Table lists 6 crystals of space group Cm with volume per atom, band gap and formation energy, calculated with HSE06 in the unnamed code. Note on mean atomic mass: derived from the formula only.

| crystal | volume per atom (Å³) | band gap (eV) | mean atomic mass (u) | formation energy (eV/atom) |
|---|---|---|---|---|
| Ba3SrCaO5 | 18.9 | 3.716 | 62.0 | -2.625 |
| ZnAlCuSe3 | 22.4 | 1.740 | 65.5 | -0.818 |
| ZnGaCuSe3 | 22.5 | 1.171 | 72.6 | -0.701 |
| ZnInCuSe3 | 24.3 | 0.962 | 80.1 | -0.676 |
| Mg4TeS3 | 25.1 | 2.799 | 40.1 | -1.397 |
| AlGa2Cd3Bi3Te3 | 33.6 | 0.000 | 126.1 | -0.300 |

Where the band gap is larger, the volume per atom is mostly smaller. Mg4TeS3 vs ZnGaCuSe3: the band gap of Mg4TeS3 is larger (2.799 eV vs 1.171 eV), its volume per atom larger (25.1 Å³ vs 22.5 Å³). Contrary to the trend.